Using UPET at the PET-OMat-S level, we have calculated the change in volume per atom and substitution energy of 12 aluminium-doped crystals. The results are collected in the table below.

```json
[
  {"crystal": "Si8Ge3Sn", "crystal structure": "P3m1", "defect": "Al-doped, cell of 36 atoms", "change in volume (%)": 0.8, "substitution energy (eV)": 0.32},
  {"crystal": "GaInSbAs", "crystal structure": "Pmm2", "defect": "Al-doped, cell of 32 atoms", "change in volume (%)": 0.0, "substitution energy (eV)": -0.15},
  {"crystal": "SiGe", "crystal structure": "Pmma", "defect": "Al-doped, cell of 32 atoms", "change in volume (%)": 0.9, "substitution energy (eV)": 0.34},
  {"crystal": "Si3SnC4", "crystal structure": "P-43m", "defect": "Al-doped, cell of 32 atoms", "change in volume (%)": -1.8, "substitution energy (eV)": -1.44},
  {"crystal": "Sn2TeS3", "crystal structure": "Ima2", "defect": "Al-doped, cell of 24 atoms", "change in volume (%)": -3.6, "substitution energy (eV)": -1.01},
  {"crystal": "Ge", "crystal structure": "R-3", "defect": "Al-doped, cell of 32 atoms", "change in volume (%)": -0.3, "substitution energy (eV)": 0.14},
  {"crystal": "Si", "crystal structure": "R-3", "defect": "Al-doped, cell of 32 atoms", "change in volume (%)": 0.5, "substitution energy (eV)": 0.39},
  {"crystal": "MgSiO3", "crystal structure": "R32", "defect": "Al-doped, cell of 40 atoms", "change in volume (%)": 1.7, "substitution energy (eV)": 0.18},
  {"crystal": "Si5SnC6", "crystal structure": "Pm", "defect": "Al-doped, cell of 24 atoms", "change in volume (%)": 1.4, "substitution energy (eV)": 1.16},
  {"crystal": "Si3GeC2", "crystal structure": "Cm", "defect": "Al-doped, cell of 24 atoms", "change in volume (%)": 0.6, "substitution energy (eV)": -0.27},
  {"crystal": "Cr2CdS4", "crystal structure": "spinel", "defect": "Al-doped, cell of 28 atoms", "change in volume (%)": -2.1, "substitution energy (eV)": -0.83},
  {"crystal": "SnP", "crystal structure": "rock salt", "defect": "Al-doped, cell of 32 atoms", "change in volume (%)": -1.6, "substitution energy (eV)": -0.41}
]
```

Al-doped Si5SnC6 shows the highest substitution energy of the set (1.16 eV). At the other end lies Al-doped Si3SnC4, with -1.44 eV. In broad terms, the substitution energy tends to be higher where the change in volume per atom is larger. Comparing Al-doped MgSiO3 with Al-doped Si illustrates a departure from the trend. With a change in volume per atom of 1.7 % against 0.5 %, Al-doped MgSiO3 might be expected to follow the pattern, yet its substitution energy of 0.18 eV is lower than the 0.39 eV found for Al-doped Si.